### Manganese-doped crystals: calculated substitution energy, gap between filled and empty levels and maximum atomic spin moment

What follows is a table of 9 manganese-doped crystals together with their substitution energy, gap between filled and empty levels and maximum atomic spin moment, each value calculated with r2SCAN in the unnamed code.

```
crystal    crystal structure                      defect  substitution energy (eV)  gap between filled and empty levels (eV)  max. spin moment of an atom (μB)
CaF2                fluorite  Mn-doped, cell of 24 atoms                      4.25                                     5.000                               4.6
Si2N2O                Cmc2_1  Mn-doped, cell of 40 atoms                      4.21                                     0.941                               2.5
GeO2                  P3_121  Mn-doped, cell of 27 atoms                      1.01                                     1.335                               2.4
Ge3N4                 P6_3/m  Mn-doped, cell of 42 atoms                      0.96                                     0.343                               2.5
InN                 wurtzite  Mn-doped, cell of 36 atoms                      0.26                                     0.000                               3.4
ZnTe             zinc blende  Mn-doped, cell of 32 atoms                     -0.01                                     1.701                               4.5
Cu3PSe4               Pmn2_1  Mn-doped, cell of 32 atoms                     -0.31                                     0.067                               4.1
ZnO              zinc blende  Mn-doped, cell of 54 atoms                     -0.43                                     0.202                               4.2
Ba2LaRuO6                P-1  Mn-doped, cell of 40 atoms                     -1.17                                     0.000                               2.7
```

Looking at the substitution energy column, Mn-doped CaF2 stands at the top with 4.25 eV, whereas Mn-doped Ba2LaRuO6, at -1.17 eV, has the lowest substitution energy of the table. Across the table, crystals with a higher substitution energy mostly have a larger gap between filled and empty levels as well, although the link is not strict. The tendency does not hold for Mn-doped InN and Mn-doped ZnO. Here the crystal with the higher substitution energy is Mn-doped InN (0.26 eV against -0.43 eV), but the gap between filled and empty levels of Mn-doped InN (0.000 eV) is smaller than that of Mn-doped ZnO (0.202 eV). Another case that does not follow the tendency involves Mn-doped Si2N2O and Mn-doped ZnTe. The substitution energy of Mn-doped Si2N2O is higher (4.21 eV against -0.01 eV), but its gap between filled and empty levels of 0.941 eV is smaller than that of Mn-doped ZnTe, which is 1.701 eV. Although the substitution energy of Mn-doped CaF2 (4.25 eV) is close to that of Mn-doped Si2N2O (4.21 eV), their gap between filled and empty levels differs clearly, at 5.000 eV against 0.941 eV. The defect energies are for neutral defects, where atoms are exchanged with the pure elements.